Worked example with crystals of space group R3: band gaps

In this example, GPAW 26.7.0 and LDA were used to calculate the band gaps for 6 crystals of space group R3, and the results are collected in the table below. One detail to keep in mind is that the crystal structures were relaxed with PBE+D3(BJ) before these calculations were made. Strictly speaking, the mean atomic mass is not a result of these calculations but a value that follows from the formula.

| crystal | band gap (eV) | mean atomic mass (u) |
|---|---|---|
| ZrHfTiTe6 | 0.00 | 120 |
| VRhGe2Te6 | 0.00 | 106 |
| ZrHfTiSe6 | 0.00 | 88 |
| ZrHfTiS6 | 0.21 | 57 |
| Mg2SiSe6S | 0.85 | 58 |
| Sn3SeS5 | 0.87 | 66 |

Here is another way to group the data. Taking only the 3 crystals that contain sulfur, the mean band gap is 0.64 eV. All the others give 0.00 eV. One trend stands out: when the band gap is larger, the mean atomic mass is in most cases lower. Not every pair follows it. Compare Sn3SeS5 and ZrHfTiS6: the band gap of Sn3SeS5 is 0.87 eV, that of ZrHfTiS6 is 0.21 eV, but for the mean atomic mass we find 66 u for Sn3SeS5 and 57 u for ZrHfTiS6, so the mean atomic mass of Sn3SeS5 is higher.